Listed are 10 crystals of space group Cmc2_1 together with their band gaps. The numbers come from calculations with HSE06@PBE, run in GPAW. Structures were relaxed with PBEsol first, and the properties were then calculated on those fixed structures with a different method. Keep in mind that the mean atomic mass is simply worked out from the formula and is not an output of the calculations.

| crystal | mean atomic mass (u) | band gap (eV) |
|---|---|---|
| Li2GeO3 | 22.42 | 5.6 |
| Li2SnO3 | 30.10 | 3.7 |
| MgGeO2 | 32.23 | 2.8 |
| GeSb2O5 | 49.52 | 3.4 |
| K2Se3 | 63.02 | 1.3 |
| GePbO2 | 77.96 | 2.3 |
| Hf2N2O | 80.20 | 4.5 |
| Rb2Se3 | 81.57 | 1.4 |
| Cs2Se3 | 100.55 | 1.5 |
| HfGeTe4 | 126.92 | 0.6 |

At 5.6 eV, Li2GeO3 tops the table in band gap, while HfGeTe4 sits at the bottom with 0.6 eV. As a rough rule in this set, the higher the mean atomic mass, the smaller the band gap, with some pairs breaking the pattern. Hf2N2O runs against this trend. Its mean atomic mass is higher than that of MgGeO2 (80.20 u against 32.23 u), yet its band gap is larger (4.5 eV against 2.8 eV). Likewise, Cs2Se3 has a higher mean atomic mass than K2Se3 (100.55 u and 63.02 u), while its band gap of 1.5 eV is larger than the 1.3 eV found for K2Se3.